This entry gives the calculated effective electron mass and band gap for 7 crystals of three elements, obtained with r2SCAN+rVV10 in VASP 6.6.1. Before these calculations, a relaxation with r2SCAN fixed the crystal structures. The calculations do not produce the mean atomic mass. The formula alone determines it.

```
crystal	electron mass (mₑ)	band gap (eV)	mean atomic mass (u)
MgMnO2 (C2/m)	0.38	2.170	27.81
ZnSiO3 (Imm2)	0.36	3.220	28.29
ScGaO3 (R32)	0.47	4.516	32.54
ZrGeO4 (P2_1/c)	0.79	3.142	37.98
Ge5SnN8 (R-3m)	0.19	1.813	42.42
ZrWO5 (I4mm)	0.47	1.810	50.72
Nb2Pd3Se8 (Pbam)	0.60	0.696	87.45
```

Of all entries, ScGaO3 has the largest band gap (4.516 eV) and Nb2Pd3Se8 the smallest band gap (0.696 eV). The band gap and the mean atomic mass mostly run in opposite directions: a larger band gap usually comes with a lower mean atomic mass. ScGaO3 runs against this trend. Its band gap is larger than that of MgMnO2 (4.516 eV against 2.170 eV), yet its mean atomic mass is higher (32.54 u against 27.81 u).